### Electron affinity, ionisation energy and band gap for a set of films that contain sulfur

For 15 films that contain sulfur, the electron affinity, ionisation energy and band gap were calculated with LDA using VASP. The results are collected in the following table. The geometries were not relaxed in these calculations but taken from an earlier relaxation with PBE.

\begin{tabular}{lrrrrr}
\hline
crystal & crystal structure & film & electron affinity (eV) & ionisation energy (eV) & band gap (eV) \\
\hline
Cd4SeS3(010) & Cm & 6.4 Å & 4.47 & 6.240 & 1.77 \\
Sn2SeS(100) & Pmn2\_1 & 6.2 Å & 4.58 & 5.384 & 0.81 \\
Li2Nb2SO5(10-11) & – & 9 Å, S at the surface & 4.78 & 7.156 & 2.37 \\
Cd3SeS2(11-20) & P3m1 & 8.5 Å & 4.72 & 6.117 & 1.40 \\
Al2SeS(100) & Pmn2\_1 & 7.5 Å & 4.65 & 6.102 & 1.45 \\
PbSnS2(110) & Pmc2\_1 & 14.8 Å & 3.90 & 5.039 & 1.14 \\
GeSnS2(010) & Cm & 7.9 Å & 4.02 & 4.997 & 0.97 \\
CdS(110) & zinc blende & 14.6 Å & 4.95 & 6.181 & 1.23 \\
AlCuS2(110) & I-42d & 9.4 Å & 4.32 & 5.824 & 1.50 \\
Ge5Te4S(010) & Cm & 8.3 Å & 4.30 & 5.060 & 0.77 \\
In2S3(0001) & R-3c & 8.9 Å & 5.38 & 6.989 & 1.61 \\
ScInS3(010) & Cm & 7.6 Å & 5.21 & 6.582 & 1.37 \\
Ge2TeS(010) & Cm & 4.0 Å & 4.24 & 5.194 & 0.96 \\
ScTlS2(11-20) & P6\_3/mmc & 9.5 Å & 3.18 & 4.527 & 1.35 \\
Ge4SnTe4S(010) & Cm & 8.4 Å & 4.29 & 5.055 & 0.76 \\
\hline
\end{tabular}

Li2Nb2SO5(10-11) shows the largest band gap, 2.37 eV, whereas Ge4SnTe4S(010) shows the smallest, 0.76 eV. On the whole, the band gap is larger where the ionisation energy is higher, though the tendency is not strict. Comparing Sn2SeS(100) with ScTlS2(11-20) gives a counterexample. The ionisation energy is higher for Sn2SeS(100) (5.384 eV against 4.527 eV), while the band gap is smaller (0.81 eV against 1.35 eV). For the 4 entries that contain germanium, the band gap averages 0.86 eV. The remaining entries average 1.45 eV.